Longitudinal speed of sound, mean nearest-neighbour distance and net spin moment per atom of crystals that contain potassium

The table lists the longitudinal speed of sound, mean nearest-neighbour distance and net spin moment per atom of 8 crystals that contain potassium, which we calculate with PBE in the unnamed code.

\begin{tabular}{lrrrr}
\hline
crystal & structure & longitudinal speed of sound (km/s) & mean nearest-neighbour distance (Å) & net moment per atom (μB) \\
\hline
K2MgMnF6 & C2/m & 5.3 & 2.2034 & 0.50 \\
RbK3Ni2O4 & Amm2 & 3.9 & 2.1344 & 0.40 \\
RbKNiO2 & Cmcm & 3.6 & 2.1480 & 0.40 \\
K2NiO2 & I4/mmm & 4.2 & 2.1191 & 0.40 \\
Rb3KNi2O4 & Amm2 & 3.4 & 2.1654 & 0.40 \\
K2MgFeF6 & C2/m & 5.3 & 2.1882 & 0.40 \\
KBa3Ru2O9 & P6\_3/mmc & 4.0 & 2.1427 & 0.33 \\
K2IrMoO6 & P4/mmm & 7.0 & 2.1090 & 0.07 \\
\hline
\end{tabular}

Knowing the net spin moment per atom of a crystal here says little about its longitudinal speed of sound. Of all crystals listed, K2IrMoO6 shows the highest longitudinal speed of sound, at 7.0 km/s, while Rb3KNi2O4 shows the lowest, at 3.4 km/s.